I calculated the maximum shift of a host atom, defect formation energy, gap between filled and empty levels and outward shift of the neighbours of 9 point defects in crystals that contain selenium with PBEsol, using VASP, and collect the results in the table below.

| crystal | crystal structure | defect | max. shift of a host atom (Å) | defect formation energy (eV) | gap between filled and empty levels (eV) | mean outward shift of neighbours (Å) |
|---|---|---|---|---|---|---|
| ZnCdSe2 | P3m1 | Se vacancy (next to 4 Cd), cell of 31 atoms | 0.732 | 2.4 | 1.043 | -0.334 |
| ZnCd2Te2Se | P3m1 | Te vacancy (next to 1 Cd and 3 Zn), cell of 23 atoms | 1.002 | 2.8 | 0.805 | -0.064 |
| SnSeS | R3m | S-on-Sn antisite (site 1 of 2), cell of 24 atoms | 0.161 | 2.4 | 0.394 | -0.097 |
| Cd4TeSeS2 | Amm2 | S-on-Te antisite, cell of 32 atoms | 0.212 | -0.7 | 0.339 | -0.210 |
| Cd2HgSe3 | P3m1 | Cd-on-Hg antisite, cell of 24 atoms | 0.016 | -0.7 | 0.000 | -0.016 |
| Cs2Se | Pnma | Cs vacancy (3-fold site), cell of 23 atoms | 0.430 | 2.4 | 0.000 | 0.310 |
| Zr2Sn2Se3S5 | Cm | Se-on-Sn antisite (next to 5 S and 1 Se), cell of 24 atoms | 0.246 | 1.7 | 0.000 | -0.067 |
| AlTlSeS | R3m | S vacancy, cell of 27 atoms | 0.329 | 2.4 | 0.000 | 0.320 |
| Zn2SeS | R3m | Zn vacancy (next to 3 S and 1 Se), cell of 27 atoms | 0.180 | 3.6 | 0.000 | -0.060 |

The outward shift of the neighbours ranges from -0.334 Å for the Se vacancy in ZnCdSe2 to 0.320 Å for the S vacancy in AlTlSeS. Crystals with a larger outward shift of the neighbours tend to have a smaller gap between filled and empty levels, although the trend is not strict. An exception is the Te vacancy in ZnCd2Te2Se: its outward shift of the neighbours of -0.064 Å is larger than that of the S-on-Te antisite in Cd4TeSeS2 (-0.210 Å), but its gap between filled and empty levels is larger, 0.805 eV compared with 0.339 eV. Averaged over the 4 crystals that contain cadmium, the outward shift of the neighbours is -0.156 Å. For the other crystals the mean is 0.081 Å.